Ionisation energy and minimum direct gap of films that contain tin

This table holds calculated values of the ionisation energy and minimum direct gap for 6 films that contain tin. The calculations were done in SIESTA 5.4.2 at the PBE level. All structures had first been relaxed with r2SCAN, and the calculations were then done on those structures.

| crystal | crystal structure | film | ionisation energy (eV) | minimum direct gap (eV) |
|---|---|---|---|---|
| HfSnO4(010) | P2_1/c | 4.8 Å | 7.6 | 2.4 |
| Cs2SnI6(111) | Fm-3m | 6.7 Å | 5.4 | 0.7 |
| Si3Sn(11-20) | P3m1 | 8.0 Å, H-capped | 4.7 | 2.0 |
| SiSn(010) | Imm2 | 7.4 Å, H-capped | 4.7 | 1.1 |
| SnPbSe2(11-20) | R-3m | 4.3 Å | 4.5 | 1.5 |
| BaSnS2(010) | P2_1/c | 12.5 Å | 3.6 | 2.0 |

HfSnO4(010) has the largest minimum direct gap of the table, 2.4 eV. At the other end is Cs2SnI6(111), with 0.7 eV. Knowing the ionisation energy of a crystal here tells us little about its minimum direct gap.